# Refractive index and transverse speed of sound across crystals of four elements

Here are 16 crystals of four elements with their refractive index and transverse speed of sound. These values come from PBE calculations run in VASP 6.6.1.

<table>
<tr><th>crystal</th><th>structure</th><th>long-wavelength refractive index</th><th>transverse speed of sound (km/s)</th></tr>
<tr><td>Sc2AlInN4</td><td>C2/m</td><td>2.91</td><td>4.683</td></tr>
<tr><td>Na2TaNbO6</td><td>P4/mmm</td><td>2.39</td><td>4.433</td></tr>
<tr><td>Ca2TaAlO6</td><td>P4/mmm</td><td>2.13</td><td>4.377</td></tr>
<tr><td>LiNbTeO6</td><td>R3</td><td>2.30</td><td>4.261</td></tr>
<tr><td>Li2WGeO6</td><td>R-3</td><td>2.32</td><td>4.185</td></tr>
<tr><td>Sr2TiSnO6</td><td>P4/mmm</td><td>2.24</td><td>4.151</td></tr>
<tr><td>BaCaZr2O6</td><td>Fm-3m</td><td>2.18</td><td>4.144</td></tr>
<tr><td>Sr2TiSnO6</td><td>Fm-3m</td><td>2.22</td><td>4.074</td></tr>
<tr><td>HfSi2SnO8</td><td>I-4m2</td><td>2.00</td><td>3.947</td></tr>
<tr><td>BaCaSn2O6</td><td>P4/mmm</td><td>2.15</td><td>3.660</td></tr>
<tr><td>HfSiN2O</td><td>P2_1</td><td>1.99</td><td>2.854</td></tr>
<tr><td>ScInCu2O4</td><td>P2/m</td><td>2.37</td><td>2.696</td></tr>
<tr><td>LiPbBO4</td><td>I-4</td><td>2.17</td><td>2.459</td></tr>
<tr><td>NaLiPtH4</td><td>I-4m2</td><td>1.97</td><td>1.526</td></tr>
<tr><td>Cs2Na2TeS</td><td>P2_1/m</td><td>2.03</td><td>1.515</td></tr>
<tr><td>KAgSnF6</td><td>F-43m</td><td>1.52</td><td>1.498</td></tr>
</table>

In this set, Sc2AlInN4 has the highest transverse speed of sound, 4.683 km/s, and KAgSnF6 the lowest, 1.498 km/s. Looking down the columns, crystals with a higher transverse speed of sound usually also show a higher refractive index. For Ca2TaAlO6 and ScInCu2O4, the transverse speed of sound is 4.377 km/s and 2.696 km/s, and the refractive index is 2.13 and 2.37. Here the crystal with the higher transverse speed of sound has the lower refractive index, against the tendency. HfSi2SnO8 and LiPbBO4 are also an exception. The transverse speed of sound of HfSi2SnO8 (3.947 km/s) is higher than that of LiPbBO4 (2.459 km/s), and still the refractive index of HfSi2SnO8 (2.00) is lower than the 2.17 of LiPbBO4. Averaged over the 12 crystals that contain oxygen, the transverse speed of sound comes to 3.770 km/s, compared with 2.305 km/s for the remaining ones.